The density of states near the Fermi level and mean nearest-neighbour distance of 12 films with (110) faces are collected here. Each value is the result of a calculation with r2SCAN in the unnamed plane-wave code.

```
crystal           crystal structure                    film  DOS within 0.2 eV of the Fermi level (states/eV per atom)  mean nearest-neighbour distance (Å)
MnRhSb(110)            half-Heusler                   6.4 Å                                                        0.6                               2.5804
Ta10CoPtMo8(110)                  –  9 Å, Pt at the surface                                                        0.7                               2.6780
Hf2TiC3(110)                 I4/mmm                  11.3 Å                                                        0.1                               2.2024
Ta5RuW4(110)                      –  9 Å, Ru at the surface                                                        0.8                               2.7080
Hf4CuAu(110)                      –  9 Å, Cu at the surface                                                        1.1                               2.7557
NbN(110)                zinc blende                   6.7 Å                                                        0.2                               1.9911
Hf3CN2(110)                  I4/mmm                   9.2 Å                                                        0.2                               2.1824
Li2GaAu(110)                  F-43m                   4.4 Å                                                        0.2                               2.5612
TaNbRu2(110)                 P4/mmm                   8.7 Å                                                        0.9                               2.6367
IrO2(110)                  I4_1/amd                   6.8 Å                                                        0.6                               1.9170
VO2(110)                     rutile                   6.4 Å                                                        0.2                               1.8040
Nb8Au(110)                   I4/mmm                   6.8 Å                                                        1.2                               2.7857
```

At one end of the density of states near the Fermi level column stands Nb8Au(110) with 1.2 states/eV per atom. At the other end stands Hf2TiC3(110) with 0.1 states/eV per atom. The mean nearest-neighbour distance mostly follows the density of states near the Fermi level. A higher density of states near the Fermi level usually comes with a larger mean nearest-neighbour distance.

Compare IrO2(110) with Hf2TiC3(110). With 0.6 states/eV per atom against 0.1 states/eV per atom, IrO2(110) has the higher density of states near the Fermi level. Its mean nearest-neighbour distance, however, is smaller, at 1.9170 Å against 2.2024 Å. The 3 crystals that contain gold have a mean density of states near the Fermi level of 0.8 states/eV per atom. For the others, the mean is 0.5 states/eV per atom.